# Calculated surface energy and mean nearest-neighbour distance for films with (11-20) faces that contain arsenic

For 12 films with (11-20) faces that contain arsenic, the table reports the surface energy and mean nearest-neighbour distance. These are calculated values: SevenNet was used with SevenNet-l3i5 throughout.

| crystal | crystal structure | film | surface energy (J/m²) | mean nearest-neighbour distance (Å) |
|---|---|---|---|---|
| BaSrHgAs2(11-20) | P3m1 | 4.6 Å | 0.310 | 2.8537 |
| AlGaSbAs(11-20) | P3m1 | 4.2 Å | 0.394 | 2.4772 |
| In3AsP2(11-20) | P3m1 | 4.2 Å | 0.439 | 2.5500 |
| Ga2InAs3(11-20) | P3m1 | 8.3 Å | 0.457 | 2.4939 |
| Ga3In2As5(11-20) | R3m | 6.3 Å | 0.480 | 2.5072 |
| In2AsP(11-20) | R3m | 8.5 Å | 0.492 | 2.5971 |
| Li2AlGa2As(11-20) | P3m1 | 4.3 Å | 0.523 | 2.5707 |
| GaAlAs2(11-20) | P3m1 | 16.0 Å | 0.560 | 2.4634 |
| AlGa2As2P(11-20) | P3m1 | 6.0 Å | 0.683 | 2.4068 |
| Al5As3P2(11-20) | R3m | 8.0 Å | 0.740 | 2.4035 |
| Al2Ga3AsP4(11-20) | R3m | 7.9 Å | 0.746 | 2.3573 |
| CoAuAs2(11-20) | P-3m1 | 5.8 Å | 0.826 | 2.4012 |

There is a tendency, with some exceptions, for the mean nearest-neighbour distance to be smaller in crystals where the surface energy is higher. In2AsP(11-20) and AlGaSbAs(11-20) go against this tendency. The surface energy of In2AsP(11-20) (0.492 J/m²) is higher than that of AlGaSbAs(11-20) (0.394 J/m²), yet its mean nearest-neighbour distance (2.5971 Å) is larger than the mean nearest-neighbour distance of AlGaSbAs(11-20) (2.4772 Å). The mean nearest-neighbour distance ranges from 2.3573 Å for Al2Ga3AsP4(11-20) to 2.8537 Å for BaSrHgAs2(11-20).